## Calculated density of states near the Fermi level and Fermi velocity of crystals that contain platinum

For 8 crystals that contain platinum, the density of states near the Fermi level and Fermi velocity were computed at the SCAN level with VASP. The results are collected in the table. The geometries used here had been relaxed with PBEsol. The mean atomic mass is not a result of the calculations but follows directly from the formula.

```
crystal    structure  DOS within 0.2 eV of the Fermi level (states/eV per atom)  mean atomic mass (u)  mean Fermi velocity (×10⁵ m/s)
FeCoPt2         R-3m                                                        0.8                   126                           4.108
AlPt3     Cu3Au type                                                        0.5                   153                           4.048
YTaPt2          Amm2                                                        0.5                   165                           4.115
HfPt            Cmcm                                                        0.4                   187                           4.687
Pt2IN          P-4m2                                                        0.4                   133                           2.626
AlCuAgPt        Pmmm                                                        0.3                    98                           7.555
MnAgPtGe       F-43m                                                        0.3                   108                           7.077
Al2InPt        P-3m1                                                        0.3                    91                           9.663
```

The highest Fermi velocity in the table is found for Al2InPt (9.663 ×10⁵ m/s), the lowest for Pt2IN (2.626 ×10⁵ m/s). The density of states near the Fermi level is mostly lower where the Fermi velocity is higher. Against this trend, the density of states near the Fermi level of FeCoPt2 (0.8 states/eV per atom) is higher than that of Pt2IN (0.4 states/eV per atom), even though the Fermi velocity of FeCoPt2 (4.108 ×10⁵ m/s) is higher than that of Pt2IN (2.626 ×10⁵ m/s). For the 3 crystals that contain aluminium, the Fermi velocity averages 7.089 ×10⁵ m/s, whereas the remaining crystals average 4.523 ×10⁵ m/s. Although FeCoPt2 and AlPt3 have almost equal Fermi velocities, 4.108 ×10⁵ m/s and 4.048 ×10⁵ m/s, their densities of states near the Fermi level are clearly different, at 0.8 states/eV per atom and 0.5 states/eV per atom.